Below are calculated values of the maximum zone-centre phonon frequency without LO shift, minimum direct gap and density for 7 crystals of two elements, obtained with AM05 in SIESTA.

| crystal | structure | max. phonon at Γ, no LO shift (cm⁻¹) | minimum direct gap (eV) | density (g/cm³) |
|---|---|---|---|---|
| Si3Sn | R3m | 470.9 | 0.339 | 3.6 |
| CuI | wurtzite | 153.3 | 1.651 | 5.8 |
| CuBr | wurtzite | 177.3 | 1.004 | 5.3 |
| CdS | rock salt | 139.6 | 1.909 | 6.0 |
| Li3N | P6/mmm | 687.0 | 1.188 | 1.3 |
| SnBr2 | rutile | 143.8 | 1.894 | 4.2 |
| SiGe7 | P-43m | 380.9 | 0.164 | 4.8 |

The highest density in the table belongs to CdS, at 6.0 g/cm³, while Li3N has the lowest, at 1.3 g/cm³. The maximum zone-centre phonon frequency without LO shift tends to run against the density, being lower for most crystals whose density is higher. CuBr and SnBr2 go against this tendency: with a density of 5.3 g/cm³, CuBr exceeds SnBr2 (4.2 g/cm³) in this respect, yet its maximum zone-centre phonon frequency without LO shift, 177.3 cm⁻¹, is higher than that of SnBr2, 143.8 cm⁻¹.